# Table of electron affinity, ionisation energy and band gap for films that contain oxygen

This page collects electron affinity, ionisation energy and band gap for 10 films that contain oxygen. All values come from MS2 calculations in VASP 6.6.1. A relaxation with PBE provides the crystal structures for these calculations.

```json
[
  {"crystal": "CaMoO4(001)", "crystal structure": "I4_1/a", "film": "8.7 Å", "electron affinity (eV)": 4.2, "ionisation energy (eV)": 7.673, "band gap (eV)": 3.5},
  {"crystal": "SiGeO4(010)", "crystal structure": "P2_12_12", "film": "9.4 Å", "electron affinity (eV)": 4.1, "ionisation energy (eV)": 7.638, "band gap (eV)": 3.5},
  {"crystal": "NaTaO3(100)", "crystal structure": "Cmcm", "film": "10.8 Å", "electron affinity (eV)": 3.6, "ionisation energy (eV)": 7.178, "band gap (eV)": 3.6},
  {"crystal": "TeO2(010)", "crystal structure": "P2_12_12_1", "film": "10.2 Å", "electron affinity (eV)": 3.0, "ionisation energy (eV)": 5.984, "band gap (eV)": 3.0},
  {"crystal": "ScAlO3(001)", "crystal structure": "Pnma", "film": "7.5 Å", "electron affinity (eV)": 2.7, "ionisation energy (eV)": 6.588, "band gap (eV)": 3.9},
  {"crystal": "MgO(110)", "crystal structure": "rock salt", "film": "12.0 Å", "electron affinity (eV)": 2.5, "ionisation energy (eV)": 4.758, "band gap (eV)": 2.3},
  {"crystal": "LaAuO2(11-20)", "crystal structure": "R-3m", "film": "7.8 Å", "electron affinity (eV)": 1.8, "ionisation energy (eV)": 4.432, "band gap (eV)": 2.6},
  {"crystal": "BaO2(001)", "crystal structure": "I4/mmm", "film": "6.9 Å", "electron affinity (eV)": 1.7, "ionisation energy (eV)": 4.556, "band gap (eV)": 2.9},
  {"crystal": "YScO3(11-20)", "crystal structure": "P3m1", "film": "7.1 Å", "electron affinity (eV)": 1.4, "ionisation energy (eV)": 4.565, "band gap (eV)": 3.1},
  {"crystal": "Ba2HfO4(001)", "crystal structure": "I4/mmm", "film": "20.4 Å", "electron affinity (eV)": 0.7, "ionisation energy (eV)": 3.706, "band gap (eV)": 3.0}
]
```

Most crystals that have a larger band gap also show a higher ionisation energy. One departure is seen for Ba2HfO4(001), whose band gap of 3.0 eV is larger than the 2.3 eV of MgO(110), while its ionisation energy of 3.706 eV is lower than the 4.758 eV of MgO(110). At the top of the range for band gap stands ScAlO3(001) with 3.9 eV. At the bottom stands MgO(110) with 2.3 eV.